The band gap and volume per atom of crystals that contain phosphorus

For 12 crystals that contain phosphorus, the band gap and volume per atom were computed with PBE+D4 in CP2K, and the results appear in the table. The column of mean atomic masses derived from the formulas, not from the calculations.

| crystal | mean atomic mass (u) | band gap (eV) | volume per atom (Å³) |
|---|---|---|---|
| Ga3PN2 (Amm2) | 44.69 | 0.0 | 14.286 |
| B2SbP (P-4m2) | 43.59 | 0.6 | 14.379 |
| Li3PSeS3 (Cm) | 28.37 | 2.4 | 19.784 |
| In2PN (Pmc2_1) | 68.66 | 0.0 | 20.387 |
| Ga2AsP (P3m1) | 61.34 | 0.9 | 21.538 |
| Ga2AsP (R3m) | 61.34 | 0.9 | 21.540 |
| Li3PSe4 (I-42m) | 45.96 | 1.7 | 22.370 |
| GaTlP2 (R3m) | 84.01 | 0.0 | 23.767 |
| Ca2Cd2AsPCl2 (Pmm2) | 60.22 | 0.2 | 27.819 |
| In5As4P (R3m) | 90.48 | 0.0 | 28.160 |
| In3SbP2 (I-4m2) | 88.03 | 0.0 | 28.719 |
| In4SbAsP2 (R3m) | 89.74 | 0.0 | 28.756 |

The volume per atom ranged from 14.286 Å³ for Ga3PN2 to 28.756 Å³ for In4SbAsP2. Broadly, the crystals with the larger volumes per atom were also those with the higher mean atomic masses. Not every pair followed this tendency. Li3PSe4 had the larger volume per atom (22.370 Å³ against 20.387 Å³ for In2PN), yet its mean atomic mass was lower: 45.96 u against 68.66 u. A similar departure appeared when Li3PSeS3 was set beside Ga3PN2. Although the volume per atom of Li3PSeS3 was larger, at 19.784 Å³ to 14.286 Å³, its mean atomic mass was lower, at 28.37 u against 44.69 u.